Gap between filled and empty levels, defect formation energy and outward shift of the neighbours across oxygen vacancies in crystals that contain oxygen

We calculated the gap between filled and empty levels, defect formation energy and outward shift of the neighbours for 20 oxygen vacancies in crystals that contain oxygen, using PBEsol in VASP 6.6.1, and collected the results in the table that follows.

| crystal | crystal structure | defect | gap between filled and empty levels (eV) | defect formation energy (eV) | mean outward shift of neighbours (Å) |
|---|---|---|---|---|---|
| WMoO6 | P4mm | O vacancy (next to 1 Mo), cell of 31 atoms | 0.00 | 2.89 | 0.44 |
| KNbO3 | R3m | O vacancy, cell of 34 atoms | 0.00 | 4.66 | 0.23 |
| BaTiO3 | Amm2 | O vacancy (next to 2 Ti), cell of 29 atoms | 0.00 | 5.59 | 0.10 |
| La5YO9 | R3 | O vacancy (site 5 of 5), cell of 29 atoms | 0.51 | 6.59 | 0.06 |
| ZnCdSnO4 | Imma | O vacancy (next to 2 Cd, 1 Sn and 1 Zn), cell of 27 atoms | 0.36 | 3.21 | 0.01 |
| MgAl2O4 | Imma | O vacancy (next to 3 Al and 1 Mg), cell of 27 atoms | 2.32 | 6.82 | -0.02 |
| ZrHf2TiO8 | I-42m | O vacancy (3-fold site), cell of 23 atoms | 0.48 | 6.03 | -0.03 |
| HfGeSn2O8 | Immm | O vacancy (next to 1 Hf and 2 Sn), cell of 23 atoms | 0.31 | 4.43 | -0.09 |
| HfSiSn2O8 | Cmm2 | O vacancy (site 1 of 4), cell of 23 atoms | 1.57 | 4.33 | -0.09 |
| NaSr2ClO6 | Fm-3m | O vacancy, cell of 39 atoms | 1.04 | 1.38 | -0.09 |
| ZnGa2O4 | spinel | O vacancy, cell of 27 atoms | 1.18 | 4.98 | -0.10 |
| ZnSb2O4 | P4_2/mbc | O vacancy (next to 2 Sb and 1 Zn), cell of 27 atoms | 1.13 | 3.52 | -0.11 |
| Zn3CdO4 | P3m1 | O vacancy (site 1 of 4), cell of 31 atoms | 1.19 | 3.44 | -0.14 |
| LuPO4 | I4_1/amd | O vacancy, cell of 35 atoms | 4.30 | 4.98 | -0.17 |
| TiO2 | P6_3/mmc | O vacancy (site 2 of 2), cell of 35 atoms | 0.61 | 1.55 | -0.18 |
| Zr3SiO8 | P-43m | O vacancy (4-fold site), cell of 47 atoms | 2.12 | 6.00 | -0.19 |
| Na2SO4 | Cmcm | O vacancy (3-fold site), cell of 27 atoms | 4.40 | 3.00 | -0.20 |
| MgZn2O3 | P3m1 | O vacancy (site 6 of 6), cell of 35 atoms | 1.50 | 3.88 | -0.22 |
| ScAsO4 | I4_1/amd | O vacancy, cell of 35 atoms | 2.88 | 2.29 | -0.26 |
| HfSiGeSnO8 | I-4m2 | O vacancy (3-fold site), cell of 23 atoms | 1.12 | 3.52 | -0.36 |

If you run down the column, the O vacancy in WMoO6 has the largest outward shift of the neighbours at 0.44 Å, and the O vacancy in HfSiGeSnO8 has the smallest at -0.36 Å. On the whole, the larger the gap between filled and empty levels, the smaller the outward shift of the neighbours, as a rule rather than without fail.

An exception is the O vacancy in MgAl2O4: its gap between filled and empty levels is larger than that of the O vacancy in TiO2 (2.32 eV against 0.61 eV), yet its outward shift of the neighbours is larger (-0.02 Å against -0.18 Å). The 3 crystals that contain silicon have a mean outward shift of the neighbours of -0.21 Å, while the others average -0.05 Å. Here the defects carry no charge, and their energies assume atoms are exchanged with the pure elements.